Below are work function, density of states near the Fermi level and maximum atomic spin moment for 6 films that contain silicon. These are calculated values, obtained with PBEsol in the unnamed code.

| crystal | crystal structure | film | work function (eV) | DOS within 0.2 eV of the Fermi level (states/eV per atom) | max. spin moment of an atom (μB) |
|---|---|---|---|---|---|
| ThFe2SiC(100) | Cmcm | 5.8 Å | 4.09 | 1.04 | 0.8 |
| MnSi(001) | P2_13 | 4.5 Å | 4.46 | 0.64 | 2.6 |
| Fe6SiSn(0001) | – | 8 Å, Si at the surface | 4.68 | 0.76 | 2.5 |
| Co2Si(100) | Pnma | 4.8 Å | 4.69 | 1.14 | 1.4 |
| MnCo2Si(110) | – | 8 Å, Co at the surface | 4.90 | 0.70 | 3.2 |
| Fe2Si(11-20) | P-3m1 | 5.8 Å | 4.95 | 0.93 | 2.5 |

Crystals with a higher density of states near the Fermi level mostly have a smaller maximum atomic spin moment. Co2Si(100) and ThFe2SiC(100) go against this tendency. Co2Si(100) has the higher density of states near the Fermi level of the two (1.14 states/eV per atom against 1.04 states/eV per atom). Yet its maximum atomic spin moment is larger: 1.4 μB against 0.8 μB.